### Table of maximum atomic spin moment and maximum gap near the Fermi level for point defects in crystals that contain antimony

Each of the 8 point defects in crystals that contain antimony in this table has its maximum atomic spin moment and maximum gap near the Fermi level given, calculated with HSE06@PBE in GPAW. The crystal structures were relaxed beforehand with PBE, a different method from the one used here.

| crystal | crystal structure | defect | max. spin moment of an atom (μB) | max. gap near the Fermi level (eV) |
|---|---|---|---|---|
| Ta3SbO10 | Pm | 10% N | 0.3 | 2.7 |
| KSbO3 | R-3 | Mo-doped, cell of 40 atoms | 0.7 | 2.7 |
| BiSbO4 | C2/c | 25% Pb | 0.2 | 2.3 |
| KSbP2S7 | C2 | P vacancy, cell of 32 atoms | 0.2 | 1.3 |
| KSbS2 | C2/c | S-on-Sb antisite, cell of 32 atoms | 0.2 | 1.0 |
| K6BiSbS8 | Cm | 16.7% Sr | 0.1 | 1.0 |
| B3SbP2 | P3m1 | P vacancy (site 1 of 2), cell of 23 atoms | 0.1 | 0.9 |
| Bi2Sb2Te2SeS3 | – | 25% Si, sheet | 0.2 | 0.5 |

Crystals with a larger maximum atomic spin moment mostly have a larger maximum gap near the Fermi level too. Bi2Sb2Te2SeS3 with 25% Si and K6BiSbS8 with 16.7% Sr go against this. Bi2Sb2Te2SeS3 with 25% Si has the larger maximum atomic spin moment, 0.2 μB to 0.1 μB, while its maximum gap near the Fermi level of 0.5 eV is smaller than the 1.0 eV of K6BiSbS8 with 16.7% Sr. Averaged over the 3 crystals that contain oxygen, the maximum gap near the Fermi level is 2.6 eV. Over the remaining ones it is 0.9 eV.